## Computed band gaps of crystals of space group R3m

I ran revPBE calculations in GPAW for 9 crystals of space group R3m, and the table gives their band gaps. The crystal structures used here had been relaxed beforehand with PBE. Mean atomic masses are taken from the formulas and are not calculated results.

| crystal | band gap (eV) | mean atomic mass (u) |
|---|---|---|
| CrAgS2 | 0.80 | 56 |
| Cd2SeS | 0.75 | 84 |
| TiZnCS | 0.55 | 39 |
| CrAuS2 | 0.43 | 78 |
| CrCuS2 | 0.39 | 45 |
| In2GeI3Cl3 | 0.20 | 88 |
| ZnSiSb2 | 0.00 | 84 |
| Sb3As5 | 0.00 | 92 |
| Mn2NiAuPb2 | 0.00 | 130 |

Along CrCuS2 0.39 eV, CrAgS2 0.80 eV, CrAuS2 0.43 eV, where one element moves down its group, the band gap follows no steady trend. The band gap and the mean atomic mass tend to move in opposite directions in this set. Against this trend, Cd2SeS has a mean atomic mass of 84 u, which is higher than the 45 u of CrCuS2, although its band gap of 0.75 eV is larger than the 0.39 eV of CrCuS2. The same kind of exception appears when I compare CrAgS2 with TiZnCS. The band gap of CrAgS2 is 0.80 eV and that of TiZnCS is 0.55 eV, so CrAgS2 has the larger band gap. Even so, the mean atomic mass of CrAgS2 (56 u) is higher than that of TiZnCS (39 u).

These results say nothing about whether every crystal here can be made. Some are known only from calculations.